Below are 10 point defects in crystals that contain aluminium. For each one, VASP 6.6.1 calculations at the r2SCAN level give the change in volume per atom and maximum gap near the Fermi level shown.

```
crystal    crystal structure                      defect  change in volume (%)  max. gap near the Fermi level (eV)
Al6C3N2                 R-3m  Sn-doped, cell of 44 atoms                 1.355                               0.308
AlInB2P4                Amm2  Sn-doped, cell of 32 atoms                 1.526                               0.556
Al2Ga3As5                R3m  Sn-doped, cell of 30 atoms                 1.738                               0.606
Al2InN3                 P3m1                    6.25% Pb                 2.760                               0.720
ScAlN2                  R-3m  Si-doped, cell of 32 atoms                −0.953                               0.829
Sc5AlN6                 C2/m  In-doped, cell of 24 atoms                 0.933                               0.981
InAlN2                    Cm                    11.1% Si                −0.174                               1.460
Al5As3P2               I-4m2  Sn-doped, cell of 30 atoms                 1.491                               1.785
Al4Bi2O9                Pbam  Pb-doped, cell of 30 atoms                −0.118                               2.968
AlBN2                   P3m1                      25% Si                 5.811                               3.025
```

The maximum gap near the Fermi level ranges from 0.308 eV for Sn-doped Al6C3N2 up to 3.025 eV for AlBN2 with 25% Si. In this table the maximum gap near the Fermi level does not follow the change in volume per atom in any clear way.